The substitution energy and change in volume per atom given here for 11 point defects in crystals that contain titanium are calculated values (PBE, VASP).

```
crystal    crystal structure                      defect  substitution energy (eV)  change in volume (%)
SrTiO3      cubic perovskite   K-doped, cell of 35 atoms                      4.26                 0.219
Ti4C3N                  R-3m  Cl-doped, cell of 32 atoms                      3.33                 3.778
TiSi                    Pnma  Ni-doped, cell of 32 atoms                      2.12                −0.730
TiSnO4                 I-4m2  In-doped, cell of 30 atoms                      2.00                 1.077
Ti2N                I4_1/amd   C-doped, cell of 30 atoms                      1.90                 0.594
Ti2CdNiO6                 R3  Bi-doped, cell of 40 atoms                      0.65                 1.935
TiSi2                   Fddd   W-doped, cell of 36 atoms                      0.55                −0.501
Sr2TiSnO6               I4/m  Ca-doped, cell of 40 atoms                      0.22                −0.696
NaTiO2                  R-3m  Zr-doped, cell of 28 atoms                     −0.41                 3.647
Ti                       fcc  Zn-doped, cell of 27 atoms                     −0.51                −0.556
HfTiC2                  R-3m   O-doped, cell of 28 atoms                     −4.23                 0.020
```

Sorting the crystals by substitution energy does not produce any clear ordering in change in volume per atom. The change in volume per atom ranges from −0.730 % for Ni-doped TiSi to 3.778 % for Cl-doped Ti4C3N.

Only neutral defects are considered, with the pure elements as reservoirs for the exchanged atoms.